**Density, lattice parameter c and elastic constant C12 across crystals of space group P31m**

For each of 7 crystals of space group P31m, we calculated the density, lattice parameter c and elastic constant C12 with MACE-MPA-0+D3(BJ), using MACE.

```
crystal      density (g/cm³)  c (Å)  C12 (GPa)
MgZn5O6                  5.1   5.26        120
Al3GaIn2N6               5.3   5.34        119
B6As5N                   5.0   5.43        104
B6Sb5N                   6.1   5.79         82
Al5InP6                  2.9   6.41         74
Si3Ge6SnPb2              5.8   6.93         41
Hf3Se5S                  7.6   5.98         17
```

- At the two ends of the elastic constant C12 range stand MgZn5O6, at the top with 120 GPa, and Hf3Se5S, at the bottom with 17 GPa.
- Crystals with a larger lattice parameter c tend to have a lower elastic constant C12, though not without exceptions.
- Compare Al5InP6 and Hf3Se5S. The lattice parameter c of Al5InP6 (6.41 Å) is larger than that of Hf3Se5S (5.98 Å), but the elastic constant C12 of Al5InP6 (74 GPa) is higher than that of Hf3Se5S (17 GPa).
- Averaged over the 3 crystals that contain nitrogen, the elastic constant C12 is 102 GPa. For the remaining crystals the mean is 63 GPa.